Crystals that contain hydrogen, band gap, density and volume per atom

For 7 crystals that contain hydrogen I calculated the band gap, density and volume per atom with r2SCAN, running the calculations in the unnamed code. The table lists the results. The mean atomic mass is not a result of the calculations. It follows directly from each formula.

```
crystal         band gap (eV)  density (g/cm³)  volume per atom (Å³)  mean atomic mass (u)
TiH (P4_2/mmc)            0.0             4.10                  9.89                 24.44
MgH (P6_3/mmc)            0.0             1.63                 12.88                 12.66
TiH (P6/mmm)              0.0             4.34                  9.35                 24.44
La2H3 (P-3m1)             0.0             5.69                 16.40                 56.17
HBr (Cmc2_1)              5.3             2.80                 23.99                 40.46
KB3H8 (Cmcm)              6.2             1.14                  9.69                  6.63
H7NF4 (R3c)               8.3             1.63                  8.26                  8.09
```

As a rule, the volume per atom is larger where the mean atomic mass is higher, though not in every case. This does not hold for TiH (P6/mmm) and MgH: TiH (P6/mmm) has the higher mean atomic mass of the two, 24.44 u against 12.66 u, and still the smaller volume per atom, 9.35 Å³ against 12.88 Å³. The volume per atom is largest for HBr, at 23.99 Å³, and smallest for H7NF4, at 8.26 Å³.